# Crystals that contain hafnium: density of states near the Fermi level, formation energy and volume per atom

This table summarizes density of states near the Fermi level, formation energy and volume per atom of 12 crystals that contain hafnium, as computed at the PBEsol level with VASP.

| crystal | structure | DOS within 0.2 eV of the Fermi level (states/eV per atom) | formation energy (eV/atom) | volume per atom (Å³) |
|---|---|---|---|---|
| HfW | R-3m | 1.30 | 0.431 | 18.20 |
| ErZrHf2 | Pmm2 | 1.90 | 0.055 | 23.02 |
| MgHfInC | P-6m2 | 0.29 | -0.321 | 17.62 |
| HfNb2C | P6_3/mmc | 1.00 | -0.341 | 15.73 |
| HfNiIr2Si4 | Pm | 0.47 | -0.575 | 14.76 |
| HfTaNbSi6 | P2 | 0.22 | -0.624 | 14.78 |
| HfAlNi | P-62m | 0.42 | -0.660 | 15.20 |
| ZrHfV2Si4 | Pm | 0.66 | -0.682 | 14.92 |
| HfTiB2 | Pmc2_1 | 0.51 | -0.818 | 11.58 |
| HfV2CN2 | P3m1 | 0.58 | -1.127 | 9.62 |
| Zr2Hf3C4N | R3m | 0.16 | -1.219 | 12.27 |
| HfTaN | P31m | 0.39 | -1.259 | 13.90 |

The data show a tendency for formation energy to be higher where volume per atom is larger. This does not hold for HfAlNi and HfNiIr2Si4: HfAlNi has the larger volume per atom (15.20 Å³ against 14.76 Å³), but its formation energy is lower (-0.660 eV/atom against -0.575 eV/atom). Among the 3 crystals that contain nitrogen, the mean volume per atom is 11.93 Å³. For all others it is 16.20 Å³.